**Worked example: Poisson's ratio and minimum direct gap of crystals that contain zinc**

Here 15 crystals that contain zinc are set out with their Poisson's ratio and minimum direct gap. None of these figures is measured: each was computed with PBE in VASP.

| crystal | Poisson's ratio | minimum direct gap (eV) |
|---|---|---|
| Ca3ZnO4 (R-3m) | 0.3498 | 3.09 |
| Mg3ZnSe4 (Cm) | 0.3355 | 2.01 |
| CdZnS2 (Pmc2_1) | 0.3307 | 1.43 |
| ZnCdSe2 (Pmc2_1) | 0.3294 | 0.74 |
| CdZnS2 (I-42d) | 0.3261 | 1.41 |
| MgZn2N2 (P-3m1) | 0.3092 | 0.17 |
| Zn3HgTe4 (P3m1) | 0.3005 | 0.25 |
| Zn2CdTe3 (P3m1) | 0.2997 | 0.70 |
| Zn4TeSe2S (P3m1) | 0.2952 | 0.38 |
| Zn2TeSe (P3m1) | 0.2896 | 0.44 |
| Zn4Te3Se (P3m1) | 0.2884 | 0.59 |
| Zn2TeSe (P-4m2) | 0.2880 | 0.86 |
| ZnAl2Se4 (spinel) | 0.2814 | 1.43 |
| ZnAl2O4 (spinel) | 0.2758 | 3.84 |
| Mg4ZnO5 (Immm) | 0.2252 | 3.35 |

No crystal in the table exceeds the Poisson's ratio of Ca3ZnO4, which is 0.3498, and none falls below that of Mg4ZnO5, which is 0.2252. No clear tendency links the Poisson's ratios to the minimum direct gaps of these crystals. If we group together the 4 crystals that contain cadmium, their Poisson's ratios average 0.3215. The other crystals average 0.2944.